Computed formation energy and band gap for crystals that contain fluorine

We calculate formation energy and band gap for 14 crystals that contain fluorine with r2SCAN, running VASP, and list the results below. The mean atomic mass is not a calculated result. It follows directly from the formula.

| crystal | structure | formation energy (eV/atom) | mean atomic mass (u) | band gap (eV) |
|---|---|---|---|---|
| Ag8O3F | P-3m1 | -0.2802 | 77.5 | 0.00 |
| Cs2YAgF6 | Fm-3m | -3.2419 | 57.7 | 3.81 |
| Cs2NaAgF6 | Fm-3m | -2.3255 | 51.1 | 0.00 |
| ZrTaF6 | Fm-3m | -3.0797 | 48.3 | 0.00 |
| LiAg2F4 | spinel | -1.7134 | 42.7 | 0.00 |
| BaLiF3 | cubic perovskite | -3.8361 | 40.3 | 7.40 |
| CaMnPF | P4/nmm | -2.1015 | 36.2 | 0.00 |
| SrHF | P4/nmm | -2.4461 | 35.9 | 3.26 |
| CaZnF4 | I4_1/a | -3.4153 | 30.2 | 6.02 |
| ScF3 | ReO3 type | -4.2649 | 25.5 | 6.97 |
| NaPF4 | R-3m | -2.1138 | 21.7 | 3.41 |
| Li2TiF6 | P4_2/mnm | -3.5355 | 19.5 | 5.13 |
| Na2LiF4 | spinel | -2.4636 | 18.4 | 0.00 |
| LiF | CsCl type | -2.9140 | 13.0 | 9.25 |

We see a general tendency for a larger band gap to go with a lower formation energy. Compare NaPF4 with ZrTaF6: the band gap of NaPF4 is larger (3.41 eV against 0.00 eV), and still its formation energy is higher, at -2.1138 eV/atom against -3.0797 eV/atom.

Likewise, the comparison of LiF with Li2TiF6 runs against the tendency. LiF has the larger band gap, 9.25 eV compared with 5.13 eV, but its formation energy of -2.9140 eV/atom is higher than the -3.5355 eV/atom we compute for Li2TiF6. We split the table: 4 crystals contain silver and average 0.95 eV for the band gap, the remaining ones 4.14 eV. Some of these crystals exist only on paper, and calculations like these do not show which of them can be made.